Here are 10 crystals of space group P4/nmm with their formation energy, Debye temperature and volume per atom. The values come from PBEsol calculations run in GPAW.

| crystal | formation energy (eV/atom) | elastic Debye temperature (K) | volume per atom (Å³) |
|---|---|---|---|
| BaClF | -3.310 | 246.69 | 22.8 |
| WO3 | -2.191 | 514.71 | 13.9 |
| CaAgTeF | -1.874 | 254.16 | 20.1 |
| ZrSiS | -1.359 | 567.21 | 16.6 |
| CsLiSe | -1.207 | 188.42 | 28.1 |
| NaLiSe | -1.119 | 308.39 | 21.7 |
| KNaSe | -1.046 | 219.32 | 30.9 |
| NaLiTe | -0.981 | 232.72 | 24.5 |
| KMgAs | -0.681 | 286.20 | 26.3 |
| KZnBi | -0.253 | 147.22 | 29.8 |

The Debye temperature runs from 147.22 K for KZnBi up to 567.21 K for ZrSiS. As a rule, though with exceptions, the volume per atom is smaller where the Debye temperature is higher. This does not hold for KMgAs and BaClF, though: the Debye temperature of KMgAs is higher (286.20 K compared with 246.69 K), yet its volume per atom is larger than that of BaClF (26.3 Å³ compared with 22.8 Å³).